The table lists shear modulus, elastic constant C12 and density for 13 crystals of space group I4/mmm that contain nitrogen, calculated with PBEsol in the unnamed code.

| crystal | shear modulus (GPa) | C12 (GPa) | density (g/cm³) |
|---|---|---|---|
| Hf4CN3 | 184 | 110.65 | 13.72 |
| Lu3InN4 | 129 | 90.05 | 11.11 |
| Ta2Nb3CN4 | 154 | 349.39 | 11.07 |
| Hf2TiVN4 | 169 | 108.50 | 10.26 |
| Zr2HfN3 | 164 | 227.10 | 9.56 |
| HfTi2CN2 | 196 | 173.10 | 8.40 |
| Nb4CN2 | 159 | 109.54 | 8.20 |
| YIn4N5 | 104 | 76.05 | 7.92 |
| ZrTi2N3 | 175 | 211.60 | 6.17 |
| Ti2VCN2 | 203 | 229.15 | 5.65 |
| Sc2Ga2As3N | 54 | 52.90 | 5.57 |
| YSc2GaN4 | 122 | 88.89 | 5.41 |
| YSc2BN4 | 95 | 51.06 | 4.52 |

Of all entries, Ta2Nb3CN4 has the highest elastic constant C12 (349.39 GPa) and YSc2BN4 the lowest elastic constant C12 (51.06 GPa). Crystals with a higher elastic constant C12 mostly have a higher shear modulus as well.

The tendency does not hold for Ta2Nb3CN4 and Hf4CN3. The elastic constant C12 of Ta2Nb3CN4 is higher, at 349.39 GPa against 110.65 GPa, but its shear modulus is lower: 154 GPa against 184 GPa. Averaged over the 3 crystals that contain scandium, the elastic constant C12 is 64.28 GPa, against 168.51 GPa for the rest.

Calculations of this kind do not show whether all of these crystals can be made, and some of them exist only on paper.